Band gap and effective hole mass for a set of crystals of space group Pmm2

This table gives calculated values of the band gap and effective hole mass for 6 crystals of space group Pmm2. All values come from PBEsol calculations run in VASP.

```
crystal,band gap (eV),hole mass (mₑ)
MgZn5Te6,1.336,0.21
Zr3TiS8,0.792,0.40
Zr2SnPbO6,1.531,0.55
LaTaSn2O6,0.975,0.66
Hf3Si2GeSn2O16,2.182,1.68
CsRb3Na2O6,1.024,4.60
```

For these crystals, knowing the effective hole mass tells you little about the band gap. The band gap ranges from 0.792 eV for Zr3TiS8 to 2.182 eV for Hf3Si2GeSn2O16. On average, the band gap is 1.563 eV for the 3 crystals that contain tin. For the remaining crystals it is 1.051 eV.